The volume per atom, basal-plane product of resistivity and mean free path and c-axis Drude plasma energy of 7 crystals of space group I4/mmm that contain aluminium were determined by PBEsol calculations in GPAW and are presented below.

```
crystal  volume per atom (Å³)  basal-plane product of resistivity and mean free path (×10⁻¹⁶ Ω m²)  c-axis Drude plasma energy (eV)
Al3Cu                  14.854                                                                 5.97                            10.13
Al                     16.262                                                                 5.14                            12.50
Al3Ag                  16.485                                                                 6.55                             9.85
TaAl3                  15.645                                                                56.13                             2.05
TiAl3                  15.604                                                                14.17                             3.97
NbAl3                  15.682                                                                79.23                             1.74
V2Al                   13.912                                                                 7.80                             2.16
```

Within this table, no clear relation between the volume per atom and the c-axis Drude plasma energy is apparent. Of all entries, Al3Ag shows the largest volume per atom, 16.485 Å³, whereas the volume per atom of V2Al, 13.912 Å³, is the smallest.